The following table gives calculated values of the shear modulus and elastic constant C44 for 11 crystals of four elements. All calculations were carried out with SevenNet-0 in SevenNet.

```
crystal,shear modulus (GPa),C44 (GPa)
AlBSbN (P3m1),34.0,32
BaFeCO2 (P4/mmm),45.1,37
MgZnCd2O4 (P-4m2),28.6,43
CaYSbS (P4/mmm),24.7,18
Li2Mg2PN (R3m),46.4,59
Rb3K3Cu2O2 (P-4m2),10.4,10
MgZnSeS (P3m1),21.2,19
Ba2SnPbO6 (P4/mmm),69.0,63
BaNaNb2O6 (P4/mmm),83.7,67
Na2FeCoO4 (P-3m1),37.3,24
MnCo9PdPt (P3m1),50.1,40
```

The highest elastic constant C44 in the table was that of BaNaNb2O6, 67 GPa, and the lowest was that of Rb3K3Cu2O2, 10 GPa. The elastic constant C44 and the shear modulus went largely together: a higher elastic constant C44 usually came with a higher shear modulus. One exception was MgZnCd2O4: its elastic constant C44 was higher than that of BaFeCO2 (43 GPa against 37 GPa), yet its shear modulus, 28.6 GPa, was lower than the 45.1 GPa of BaFeCO2. The mean elastic constant C44 was 56 GPa for the 3 crystals that contain barium and 31 GPa for the others.